Calculations with PBEsol in VASP 6.6.1 give the shear modulus, mean nearest-neighbour distance and Debye temperature of the 15 crystals that contain phosphorus shown in the table.

| crystal | structure | shear modulus (GPa) | mean nearest-neighbour distance (Å) | elastic Debye temperature (K) |
|---|---|---|---|---|
| LiMgP | half-Heusler | 43.35 | 2.5844 | 595 |
| Au6AsPS6 | R3 | 10.52 | 2.2718 | 136 |
| Ga5SbAs2P2 | I-4m2 | 43.15 | 2.4283 | 343 |
| AlGaIn3P5 | Imm2 | 37.62 | 2.4436 | 346 |
| Al2Ga4P3N3 | C222 | 69.04 | 2.0488 | 537 |
| GaAlP2 | Pmn2_1 | 47.86 | 2.3581 | 466 |
| Al2InBiP2 | Cm | 32.26 | 2.4535 | 293 |
| ZnGeP2 | I-42d | 51.23 | 2.3359 | 426 |
| AlP | wurtzite | 44.04 | 2.3665 | 525 |
| Ca3Ag3BiP2 | P-6 | 37.29 | 2.7874 | 293 |
| B4SbAsP2 | Pmm2 | 126.25 | 2.0244 | 717 |
| PNO | I2_12_12_1 | 52.97 | 1.5800 | 622 |
| Al3Ga3Sb2As3P | P31m | 37.35 | 2.4469 | 329 |
| Al3PN2 | Imm2 | 79.11 | 1.9740 | 727 |
| Al7Sb2As2P3 | R3m | 37.49 | 2.4370 | 384 |

Ca3Ag3BiP2 has the largest mean nearest-neighbour distance in the table, at 2.7874 Å, and PNO the smallest, at 1.5800 Å. The shear modulus broadly runs against the mean nearest-neighbour distance: crystals whose mean nearest-neighbour distance is larger mostly have a lower shear modulus. The tendency does not hold for LiMgP and Au6AsPS6: the mean nearest-neighbour distance of LiMgP is larger (2.5844 Å against 2.2718 Å), while its shear modulus is higher (43.35 GPa against 10.52 GPa). The mean nearest-neighbour distance of Al2Ga4P3N3 (2.0488 Å) is close to that of B4SbAsP2 (2.0244 Å), while the shear modulus is 69.04 GPa and 126.25 GPa respectively.